### Maximum zone-centre phonon frequency without LO shift and transverse speed of sound computed for crystals of space group R-3m

Here are 9 crystals of space group R-3m. For each I give the maximum zone-centre phonon frequency without LO shift and transverse speed of sound as I calculated them at the PET-OMat-S level with UPET.

| crystal | max. phonon at Γ, no LO shift (cm⁻¹) | transverse speed of sound (km/s) |
|---|---|---|
| NiPdGe4 | 201 | 1.85 |
| FeNiAs4 | 213 | 2.17 |
| Cs2ZrNi3F12 | 579 | 2.48 |
| Be2AlGaIr4 | 375 | 2.76 |
| CoNi2Cu2 | 283 | 2.87 |
| Al4NiPtRu2 | 341 | 3.15 |
| Zr3Hf2C5 | 664 | 4.25 |
| Ti3NbN4 | 564 | 4.75 |
| TiCr4C5 | 702 | 5.28 |

I see a general trend: a higher transverse speed of sound usually comes with a higher maximum zone-centre phonon frequency without LO shift. Al4NiPtRu2 and Cs2ZrNi3F12 don't fit the trend. Although Al4NiPtRu2 has the higher transverse speed of sound (3.15 km/s versus 2.48 km/s), its maximum zone-centre phonon frequency without LO shift is lower: 341 cm⁻¹ against 579 cm⁻¹.